Listed below are 13 crystals of four elements together with their density, density of states near the Fermi level and formation energy, as calculated with r2SCAN in GPAW.

```
crystal             density (g/cm³)  DOS within 0.2 eV of the Fermi level (states/eV per atom)  formation energy (eV/atom)
CsLaTa2O6 (Fm-3m)               8.9                                                       0.30                      −2.854
Ba2CuAuAs2 (P-6m2)              7.1                                                       0.08                      −0.971
CsWN2F (P4/mmm)                 8.3                                                       0.37                      −0.703
HfTaSiC (R3m)                  11.2                                                       0.62                      −0.574
HfTiV2Si4 (Pm)                  6.3                                                       0.57                      −0.562
ZrTi2MoSi4 (C2/m)               5.2                                                       0.50                      −0.551
TiRuCN (R3m)                    7.2                                                       0.56                      −0.537
CoPtAsP (Pmm2)                 10.1                                                       0.58                      −0.219
HfTaWC (P-6m2)                 15.1                                                       0.78                      −0.214
HfVW2Si4 (Pmm2)                 9.7                                                       0.51                      −0.132
ZrSi3Ge3C (P3m1)                4.2                                                       0.06                      −0.041
Hf3Ge2PbC2 (Cmm2)               8.7                                                       0.55                       0.104
In2B2Sb3As (Pmm2)               5.9                                                       0.12                       0.270
```

Crystals with a higher density mostly show a higher density of states near the Fermi level too, even if a few do not follow this pattern. One exception is CsLaTa2O6: its density of 8.9 g/cm³ is higher than that of HfTiV2Si4 (6.3 g/cm³), but its density of states near the Fermi level, 0.30 states/eV per atom, is lower than the 0.57 states/eV per atom of HfTiV2Si4. Another case is Ba2CuAuAs2 compared with ZrTi2MoSi4. Although Ba2CuAuAs2 has a higher density (7.1 g/cm³ versus 5.2 g/cm³), its density of states near the Fermi level (0.08 states/eV per atom) is lower than that of ZrTi2MoSi4 (0.50 states/eV per atom). Ba2CuAuAs2 and TiRuCN have almost equal density, 7.1 g/cm³ and 7.2 g/cm³, yet their density of states near the Fermi level is quite different: 0.08 states/eV per atom for the first and 0.56 states/eV per atom for the second. A useful split is between the 3 crystals that contain tantalum and the others. The mean density is 11.7 g/cm³ for the former and 7.3 g/cm³ for the latter.